### Table of density of states near the Fermi level and substitution energy for manganese-doped crystals

The table below holds the density of states near the Fermi level and substitution energy of 9 manganese-doped crystals. All values were calculated with r2SCAN in the unnamed plane-wave code.

```
crystal   crystal structure                                                             defect  DOS within 0.4 eV of the Fermi level (states/eV per atom)  substitution energy (eV)
ThNi                   Pnma                                         Mn-doped, cell of 32 atoms                                                        0.8                      1.57
Ti2Rh                I4/mmm                                         Mn-doped, cell of 27 atoms                                                        0.6                      0.70
Ta2Si                I4/mcm                                         Mn-doped, cell of 24 atoms                                                        0.6                      1.42
TiPt3            Cu3Au type                                         Mn-doped, cell of 32 atoms                                                        0.6                      0.31
Li4TiNb3               R-3m  Mn-doped, −1% biaxial strain in the (111) plane, cell of 32 atoms                                                        0.6                     -1.73
TiAg                 P4/nmm                                         Mn-doped, cell of 32 atoms                                                        0.5                      0.56
IrO2               P4_2/mnm                                         Mn-doped, cell of 24 atoms                                                        0.4                     -2.94
Ti2O3                  R-3c                                         Mn-doped, cell of 40 atoms                                                        0.4                      1.93
RuSi              CsCl type                                         Mn-doped, cell of 32 atoms                                                        0.1                      0.77
```

Of the crystals listed, Mn-doped Ti2O3 has the highest substitution energy, at 1.93 eV, and Mn-doped IrO2 the lowest substitution energy, at -2.94 eV. The values of density of states near the Fermi level and substitution energy in the table appear unrelated.